# Calculated band gap and mean nearest-neighbour distance for films that contain tellurium

What follows is a table of band gap and mean nearest-neighbour distance for 14 films that contain tellurium, all of it calculated with PBEsol in the unnamed plane-wave code.

| crystal | crystal structure | film | band gap (eV) | mean nearest-neighbour distance (Å) |
|---|---|---|---|---|
| YbTe(001) | rock salt | 15.6 Å | 0.000 | 3.0415 |
| MgTe(10-10) | NiAs type | 14.5 Å | 1.278 | 2.9146 |
| GeSb2Te4(10-11) | R-3m | 3.7 Å | 0.000 | 2.8799 |
| GeTe(001) | P4/nmm | 17.7 Å | 0.371 | 2.8032 |
| BaMo3Te3(0001) | – | 11 Å, Ba at the surface | 0.000 | 2.7915 |
| TiPtSn2Te8(110) | – | 11 Å, Ti at the surface | 0.409 | 2.7081 |
| Nb2Te3(010) | C2/m | 7.3 Å | 0.000 | 2.6896 |
| Ge2TeS(10-10) | – | 7 Å, S at the surface | 0.000 | 2.6713 |
| Ti5Te2Se3(11-20) | – | 8 Å, Te at the surface | 0.000 | 2.5208 |
| CoTe2(010) | Pnnm | 15.5 Å | 0.000 | 2.4837 |
| ZnBeTe2(110) | I-42d | 6.2 Å | 1.326 | 2.4280 |
| Zn4BeTe2Se3(100) | Imm2 | 4.0 Å | 2.089 | 2.3577 |
| Pt2TeSe2S(010) | Cm | 3.8 Å | 0.584 | 2.3230 |
| MnCoTeC(100) | Pmn2_1 | 8.8 Å | 0.000 | 2.0123 |

If I sort the table by mean nearest-neighbour distance, YbTe(001) comes out on top at 3.0415 Å and MnCoTeC(100) at the bottom at 2.0123 Å. The band gap tells me little about the mean nearest-neighbour distance here. The two do not seem to be related in any clear way.